This table gives calculated values of the transverse speed of sound, volume per atom and elastic constant C44 for 8 crystals that contain oxygen. All calculations were carried out with MACE-MPA-0 in MACE.

| crystal | transverse speed of sound (km/s) | volume per atom (Å³) | C44 (GPa) |
|---|---|---|---|
| GaCuO2 (P6_3/mmc) | 2.91 | 11.5 | 27 |
| TaNbAg2O6 (R-3) | 3.00 | 12.6 | 67 |
| NaTiSnBiO6 (R3) | 3.19 | 12.7 | 66 |
| ZrSO (P2_13) | 3.24 | 15.6 | 55 |
| Y2AlInO6 (R3) | 3.51 | 12.7 | 68 |
| VGaO3 (R3c) | 3.54 | 10.4 | 59 |
| NaLaTi2O6 (P4/mmm) | 4.41 | 12.0 | 86 |
| CaTiSO2 (P4/mmm) | 4.60 | 14.8 | 44 |

Of the crystals in the table, ZrSO has the largest volume per atom (15.6 Å³) and VGaO3 the smallest volume per atom (10.4 Å³). The transverse speed of sound and the volume per atom do not appear to be related in any clear way for these crystals.